For each of 9 crystals of space group P6_3/mcm, the density and mean nearest-neighbour distance were calculated with PBEsol, using Quantum ESPRESSO 7.5, and are entered in the table.

```
crystal,density (g/cm³),mean nearest-neighbour distance (Å)
La5Sn3Cl,6.76,3.17
Y5Ge3,5.66,2.93
Sc5Sn3,5.33,2.90
Zr5CuSn3,7.88,2.81
Zr5Si3,5.98,2.73
Nb5As6,7.56,2.58
Ti5Si3,4.47,2.54
Nb5P6,5.99,2.48
Mn5Si3,6.85,2.28
```

Between the mean nearest-neighbour distance and the density there is no clear connection in this set. Range of density: from 4.47 g/cm³ for Ti5Si3 up to 7.88 g/cm³ for Zr5CuSn3.